Below are 9 films that contain lead. For each, the table gives ionisation energy, mean nearest-neighbour distance and surface energy as calculated with PBEsol in Quantum ESPRESSO.

```
crystal             crystal structure    film  ionisation energy (eV)  mean nearest-neighbour distance (Å)  surface energy (J/m²)
Cd2Pb3Te4Se(11-20)               R-3m   8.8 Å                     4.8                                2.852                  0.295
CdPb3S4(11-20)                   R-3m   6.1 Å                     4.8                                2.617                  0.521
Pb4TeSe2S(100)                   C2/m  21.3 Å                     5.1                                2.900                  0.489
PbSe(001)                   rock salt  15.3 Å                     4.4                                2.933                  0.263
Pb2TeS(11-20)                    R-3m   8.7 Å                     4.7                                2.816                  0.335
NbCoPb(110)              half-Heusler  10.6 Å                     4.3                                2.493                  2.046
YVPb2O6(010)                     Amm2   6.2 Å                     5.1                                1.945                  0.595
CsPbBr3(010)                     Pnma   6.8 Å                     5.9                                2.980                  0.189
SnPb4TeSe4(11-20)                 R3m   6.5 Å                     4.5                                2.772                  0.490
```

Surface energy and mean nearest-neighbour distance tend to move in opposite directions. Where the surface energy is higher, the mean nearest-neighbour distance is mostly smaller. Compare Pb4TeSe2S(100) with Cd2Pb3Te4Se(11-20). Pb4TeSe2S(100) has the higher surface energy (0.489 J/m² against 0.295 J/m²), but its mean nearest-neighbour distance is larger (2.900 Å against 2.852 Å). CsPbBr3(010) has the largest mean nearest-neighbour distance in the table, 2.980 Å. YVPb2O6(010) has the smallest mean nearest-neighbour distance, 1.945 Å.